The table lists the calculated change in volume per atom, substitution energy and distance to the site's neighbours of 14 point defects in crystals that contain beryllium. All values were obtained with PET-OMat-S in UPET 0.3.1.

```
crystal	crystal structure	defect	change in volume (%)	substitution energy (eV)	mean distance to neighbours (Å)
BeSnAs2	I-42d	Al-doped, cell of 32 atoms	-1.594	-0.4	2.4956
Be3Te2S	Cc	B-doped, cell of 36 atoms	-0.985	2.7	1.9942
ZnBeS2	P3m1	Cl-doped, −3% biaxial strain in the (0001) plane, cell of 36 atoms	0.592	0.9	2.4083
Be2B	antifluorite	Ni-doped, cell of 48 atoms	0.627	-0.4	1.9707
Zn2BeHgTe4	Pmm2	Br-doped, cell of 32 atoms	0.867	-0.1	2.9555
BeSe	zinc blende	I-doped, cell of 54 atoms	1.164	1.9	2.5105
Mg2Zn2BeS5	R3m	As-doped, cell of 40 atoms	1.363	2.5	2.3255
La3BePS4	P-43m	Al-doped, cell of 36 atoms	1.425	0.3	2.2246
MnBe2Co	Heusler	Al-doped, cell of 32 atoms	1.498	0.6	2.4060
Zn5Be2Se3S4	R3m	Bi-doped, cell of 42 atoms	1.614	3.4	2.5686
Be2SiGeP4	I-4	Sn-doped, cell of 32 atoms	2.438	2.3	2.4878
ZrBeSi	P6_3/mmc	In-doped, cell of 24 atoms	2.628	2.3	2.2885
BeF2	P6_222	Ga-doped, cell of 27 atoms	4.127	4.6	2.0083
BeSiN2	Pna2_1	In-doped, cell of 32 atoms	4.472	5.7	2.0803
```

A systematic dependence of the substitution energy on the distance to the site's neighbours cannot be identified from these data. When the crystals are divided according to whether they contain zinc, the mean distance to the site's neighbours is 2.5645 Å for the 4 that do and 2.2466 Å for those that do not.

All defects were treated as neutral. Their energies are given for exchange of atoms with the pure elements.